Properties of crystals of space group Fm-3m: mean nearest-neighbour distance, band gap and minimum optical phonon frequency

Listed here are 13 crystals of space group Fm-3m together with their mean nearest-neighbour distance, band gap and minimum optical phonon frequency. All values were obtained from LDA calculations carried out in VASP.

```
crystal,mean nearest-neighbour distance (Å),band gap (eV),min. optical phonon at Γ (cm⁻¹)
TaNb3,2.815,0.000,148.0
LiAg7,2.814,0.000,68.1
Li3Cd,2.780,0.000,191.8
Li3Sb,2.778,0.764,182.9
Ti3Al,2.729,0.000,171.3
Li3Ag,2.699,0.000,185.5
CaLi6Cl8,2.537,5.971,102.0
Cs2KYF6,2.389,6.824,-69.0
Cs2LiYF6,2.301,7.752,86.6
LiHf2BiO6,2.182,1.011,-301.1
Ba2TaAlO6,2.127,3.535,143.4
Sr2ZrTiO6,2.120,2.398,-156.1
BaCaTi2O6,2.105,1.756,-145.4
```

Across the table, the band gap is usually smaller where the mean nearest-neighbour distance is larger. Against this tendency, the band gap of Cs2KYF6 is larger than that of BaCaTi2O6, 6.824 eV as opposed to 1.756 eV, even though Cs2KYF6 has the larger mean nearest-neighbour distance of the two (2.389 Å as opposed to 2.105 Å). At 2.815 Å, TaNb3 has the largest mean nearest-neighbour distance in the table, and BaCaTi2O6, at 2.105 Å, has the smallest. In the table of phonon frequencies, a negative value denotes an imaginary frequency, which indicates that the structure is not stable in this form. Whether every one of these crystals can actually be made is not settled by such calculations. Some are known only on paper.